Calculated mean nearest-neighbour distance, surface energy and work function of films that contain oxygen

Unnamed-code calculations with r2SCAN+rVV10 provided the mean nearest-neighbour distance, surface energy and work function of the 8 films that contain oxygen in the table.

\begin{tabular}{lrrrrr}
\hline
crystal & crystal structure & film & mean nearest-neighbour distance (Å) & surface energy (J/m²) & work function (eV) \\
\hline
InMoO4(010) & Cmmm & 6.8 Å & 1.98 & 0.93 & 5.13 \\
Ag2O(10-11) & CdI2 type & 12.1 Å & 2.26 & 0.97 & 5.34 \\
NiAsO4(100) & I4\_1md & 9.3 Å & 1.80 & 0.99 & 7.47 \\
BaSrCa2Sb2O(100) & I4mm & 7.2 Å & 2.76 & 1.10 & 3.25 \\
Ca4As2O(100) & I4/mmm & 6.7 Å & 2.55 & 1.21 & 3.28 \\
Ba2CuO3(100) & Immm & 5.6 Å & 2.11 & 1.58 & 2.99 \\
HfO2(110) & P4\_2/mnm & 3.5 Å & 2.04 & 2.45 & 5.95 \\
MgZn2CdO4(010) & Amm2 & 12.0 Å & 1.94 & 2.76 & 5.45 \\
\hline
\end{tabular}

The table shows a tendency for the mean nearest-neighbour distance and the work function to vary in opposite directions. Ca4As2O(100) and Ba2CuO3(100) are one exception. Ca4As2O(100) has the larger mean nearest-neighbour distance of the two, 2.55 Å compared with 2.11 Å, while its work function, 3.28 eV, is larger than that of Ba2CuO3(100), 2.99 eV. Of the crystals listed, NiAsO4(100) has the largest work function (7.47 eV) and Ba2CuO3(100) the smallest (2.99 eV).